**Values of band gap and electron affinity for films with (11-20) faces**

This table gives calculated band gap and electron affinity for 12 films with (11-20) faces. The calculations used r2SCAN and were run in the unnamed plane-wave code. The calculations start from structures previously relaxed with PBEsol.

| crystal | crystal structure | film | band gap (eV) | electron affinity (eV) |
|---|---|---|---|---|
| Ga5AsP4(11-20) | R3m | 7.8 Å | 1.4 | 4.11 |
| AlAgS2(11-20) | P3m1 | 15.7 Å | 2.0 | 4.01 |
| Zn2CdHgS4(11-20) | P3m1 | 3.9 Å | 2.8 | 3.56 |
| Cd4As2S(11-20) | P3m1 | 11.1 Å | 0.8 | 4.32 |
| GaIn2As3(11-20) | P3m1 | 8.4 Å | 1.3 | 3.86 |
| GaAlAs2(11-20) | R3m | 6.0 Å | 0.5 | 4.94 |
| Al2GaInP4(11-20) | R3m | 3.9 Å | 2.3 | 3.67 |
| ScZn2Te3H(11-20) | P-6m2 | 9.7 Å | 0.7 | 4.25 |
| Ga3SbAsP(11-20) | P3m1 | 8.1 Å | 1.1 | 3.99 |
| LaCoO3(11-20) | R-3c | 5.4 Å | 0.5 | 4.44 |
| MgSnAs2(11-20) | R3m | 8.6 Å | 0.8 | 4.52 |
| GaIn2Sb3(11-20) | P3m1 | 4.5 Å | 1.3 | 3.73 |

Crystals with a larger electron affinity generally have a smaller band gap. The tendency does not hold for AlAgS2(11-20) and GaIn2Sb3(11-20): AlAgS2(11-20) has the larger electron affinity of the two, 4.01 eV against 3.73 eV, but its band gap, 2.0 eV, is larger than that of GaIn2Sb3(11-20), 1.3 eV.